### Data on mean nearest-neighbour distance, minimum direct gap and electron affinity for films that contain aluminium

This table contains calculated mean nearest-neighbour distance, minimum direct gap and electron affinity for 10 films that contain aluminium. Method: PBEsol. Program: unnamed code.

```
crystal             crystal structure    film  mean nearest-neighbour distance (Å)  minimum direct gap (eV)  electron affinity (eV)
AlN(001)                    rock salt   4.0 Å                                 2.02                    3.091                     2.0
AlInAs2(11-20)                    R3m   4.2 Å                                 2.46                    1.821                     3.7
Al2GaInN4(100)                    I-4   6.8 Å                                 1.86                    0.452                     4.6
Al4GaAs5(010)                      Cm   6.0 Å                                 2.44                    0.562                     5.1
AlGa4SbAs4(010)                    Cm   8.2 Å                                 2.46                    0.863                     4.1
Al2Ga3InSb6(10-10)               P31m  13.1 Å                                 2.65                    0.919                     4.0
AlBiO3(11-20)                     R3c   5.4 Å                                 1.87                    2.522                     2.1
ZnAlNO(100)                    Pca2_1  13.7 Å                                 1.84                    1.784                     3.9
AlGaInAs3(10-10)               P6_3mc  10.6 Å                                 2.47                    0.785                     4.1
AlAuTe2(11-20)                   P3m1   8.8 Å                                 2.63                    1.140                     4.1
```

A larger electron affinity mostly goes with a smaller minimum direct gap in this set. An exception is Al4GaAs5(010): its electron affinity is larger than that of Al2GaInN4(100) (5.1 eV against 4.6 eV), but its minimum direct gap is larger (0.562 eV against 0.452 eV). For the 5 entries that contain gallium, the mean minimum direct gap is 0.716 eV, compared with 2.072 eV for all other entries.